### Crystals of space group Cm: mean nearest-neighbour distance and formation energy

Below are mean nearest-neighbour distance and formation energy for 11 crystals of space group Cm. Every value is a calculated result. The calculations used MACE-MPA-0 and were run in MACE.

| crystal | mean nearest-neighbour distance (Å) | formation energy (eV/atom) |
|---|---|---|
| Si11GeSn2C2 | 2.183 | 0.2775 |
| Mg5CdO6 | 2.002 | -2.4768 |
| Al2Ga3InAs6 | 2.490 | -0.3629 |
| Y2ScBN4 | 1.785 | -1.3146 |
| Si8GePb3 | 2.450 | 0.2768 |
| Ta2CN | 2.223 | -0.6562 |
| Y3Sc2InN6 | 2.330 | -1.4390 |
| YSc3Si6N8O6 | 1.763 | -2.0800 |
| Ca4B3SbO10 | 1.668 | -2.8032 |
| Ga4SbAs5 | 2.516 | -0.2131 |
| K2TaNbO6 | 2.104 | -2.7079 |

Of all crystals in the table, Ga4SbAs5 has the largest mean nearest-neighbour distance, with 2.516 Å. Ca4B3SbO10 has the smallest, with 1.668 Å. Crystals with a higher formation energy mostly have a larger mean nearest-neighbour distance as well. The tendency does not hold for every pair. For Si11GeSn2C2, the formation energy is higher than for Al2Ga3InAs6 (0.2775 eV/atom and -0.3629 eV/atom), but the mean nearest-neighbour distance is smaller (2.183 Å and 2.490 Å). The comparison of Y2ScBN4 with K2TaNbO6 gives another exception. Y2ScBN4 reaches the higher formation energy of the two, with -1.3146 eV/atom for Y2ScBN4 and -2.7079 eV/atom for K2TaNbO6. For mean nearest-neighbour distance, the value of Y2ScBN4 is smaller, with 1.785 Å for Y2ScBN4 and 2.104 Å for K2TaNbO6.